FLEUR calculations at the WC level supplied the band gap and effective hole mass of the 10 crystals of space group C2/m collected here. These calculations start from structures that had already been relaxed with PBEsol. Mean atomic masses are fixed by the formula alone and are not outputs of the calculations.

```
crystal     mean atomic mass (u)  band gap (eV)  hole mass (mₑ)
RbK5I6                     86.86           3.90            1.00
SrCaMg4Sb4                 71.20           0.81            0.22
YSc2InN4                   43.71           0.88            0.56
K2MgHfO4                   43.12           3.72            2.02
Sc6GaInN8                  35.40           0.59            0.33
Zn3Si2GeN6                 34.08           1.54            0.74
Sc6AlInN8                  32.72           0.53            0.36
GaAlN2                     31.18           1.86            0.64
YScAl2N4                   30.48           0.69            0.47
Sc2Al3GaN6                 27.05           1.67            0.51
```

No other crystal in the table reaches the effective hole mass of K2MgHfO4, 2.02 mₑ, and none falls below that of SrCaMg4Sb4, 0.22 mₑ. In most rows, effective hole mass and band gap move together: a larger effective hole mass usually comes with a larger band gap. The rule does not hold for every pair. Sc6AlInN8 has a larger effective hole mass than SrCaMg4Sb4 (0.36 mₑ against 0.22 mₑ), yet a smaller band gap (0.53 eV against 0.81 eV). Among the 7 crystals that contain nitrogen, the mean effective hole mass is 0.52 mₑ, compared with 1.08 mₑ among the others.

The band gaps from WC are usually smaller than the measured ones.